This table contains calculated ionisation energy, mean nearest-neighbour distance, electron affinity and minimum direct gap for 10 films that contain oxygen. Method: PBEsol. Program: unnamed code.

```json
[
  {"crystal": "SnO2(101)", "crystal structure": "rutile", "film": "10.7 Å", "ionisation energy (eV)": 7.30, "mean nearest-neighbour distance (Å)": 2.03, "electron affinity (eV)": 6.5, "minimum direct gap (eV)": 0.77},
  {"crystal": "Si6SO11(10-11)", "crystal structure": "–", "film": "14 Å, S at the surface", "ionisation energy (eV)": 6.47, "mean nearest-neighbour distance (Å)": 1.65, "electron affinity (eV)": 5.2, "minimum direct gap (eV)": 1.26},
  {"crystal": "SiO2(10-11)", "crystal structure": "–", "film": "14 Å, O at the surface", "ionisation energy (eV)": 7.00, "mean nearest-neighbour distance (Å)": 1.60, "electron affinity (eV)": 4.7, "minimum direct gap (eV)": 2.25},
  {"crystal": "Si6SeO11(10-11)", "crystal structure": "–", "film": "14 Å, Se at the surface", "ionisation energy (eV)": 6.07, "mean nearest-neighbour distance (Å)": 1.67, "electron affinity (eV)": 4.7, "minimum direct gap (eV)": 1.37},
  {"crystal": "SrSnO3(001)", "crystal structure": "Pnma", "film": "11.4 Å", "ionisation energy (eV)": 6.02, "mean nearest-neighbour distance (Å)": 2.12, "electron affinity (eV)": 4.6, "minimum direct gap (eV)": 1.43},
  {"crystal": "Mg2ZnCdO4(11-20)", "crystal structure": "P3m1", "film": "5.0 Å", "ionisation energy (eV)": 5.59, "mean nearest-neighbour distance (Å)": 1.94, "electron affinity (eV)": 3.9, "minimum direct gap (eV)": 1.73},
  {"crystal": "Li3AlGa2O6(010)", "crystal structure": "Cm", "film": "4.6 Å", "ionisation energy (eV)": 6.25, "mean nearest-neighbour distance (Å)": 1.77, "electron affinity (eV)": 3.8, "minimum direct gap (eV)": 2.56},
  {"crystal": "RbReO4(001)", "crystal structure": "I4_1/a", "film": "16.2 Å", "ionisation energy (eV)": 7.56, "mean nearest-neighbour distance (Å)": 1.93, "electron affinity (eV)": 3.3, "minimum direct gap (eV)": 4.29},
  {"crystal": "ThZrTiO6(010)", "crystal structure": "Cm", "film": "3.9 Å", "ionisation energy (eV)": 6.76, "mean nearest-neighbour distance (Å)": 1.92, "electron affinity (eV)": 3.0, "minimum direct gap (eV)": 3.72},
  {"crystal": "La2ScInO6(010)", "crystal structure": "P2_1/c", "film": "5.7 Å", "ionisation energy (eV)": 4.99, "mean nearest-neighbour distance (Å)": 2.09, "electron affinity (eV)": 2.0, "minimum direct gap (eV)": 2.98}
]
```

Where the minimum direct gap is larger, the electron affinity is mostly smaller. The tendency does not hold in every case. Compare RbReO4(001) and La2ScInO6(010): the former has the larger minimum direct gap (4.29 eV against 2.98 eV), but its electron affinity is larger (3.3 eV against 2.0 eV). Across the table, the minimum direct gap ranges from 0.77 eV for SnO2(101) to 4.29 eV for RbReO4(001).